**Crystals of three elements, computed formation energy and density of states near the Fermi level**

The table holds calculated formation energy and density of states near the Fermi level of 8 crystals of three elements. Method: PBEsol. Program: GPAW 26.7.0.

\begin{tabular}{lrrr}
\hline
crystal & structure & formation energy (eV/atom) & DOS within 0.2 eV of the Fermi level (states/eV per atom) \\
\hline
MnRuP2 & Pmn2\_1 & -0.6509 & 0.6 \\
BaInBi & I4\_1md & -0.5653 & 0.5 \\
Ta2W3Mo & Cmm2 & -0.0423 & 0.5 \\
MnFeNi & P3m1 & 0.0183 & 1.3 \\
CdSnSb2 & R3m & 0.0411 & 0.2 \\
Co6NiAg & P-6m2 & 0.1765 & 0.8 \\
NiP4C3 & I-42m & 0.3488 & 0.0 \\
Ta2GeSn & P-6m2 & 1.2325 & 1.0 \\
\hline
\end{tabular}

No clear link between the density of states near the Fermi level and the formation energy appears here.